## Computed band gap and minimum optical phonon frequency, crystals that contain tellurium

For 9 crystals that contain tellurium, band gap and minimum optical phonon frequency were calculated with AM05, using SIESTA. The results are collected below.

```
crystal      structure  band gap (eV)  min. optical phonon at Γ (cm⁻¹)
Pb3Te2Se         P-3m1           0.66                             39.1
Sn5Te4S         I4/mmm           0.00                            -89.0
Rb2NiTe2          Immm           0.16                             41.2
HgZnTe2            R3m           0.33                             33.6
ZnCd3Te2Se2       P3m1           0.20                             23.3
PbTe         NiAs type           0.15                             27.5
RuTe2             Pa-3           0.00                            100.1
Mg3Te2Se         P-3m1           0.50                             65.9
AgInTe2          I-42d           0.16                             31.6
```

Compared crystal by crystal, band gap and minimum optical phonon frequency follow no recognizable pattern.

The table reports imaginary phonon frequencies as negative numbers. Where one appears, the structure is not stable in this form.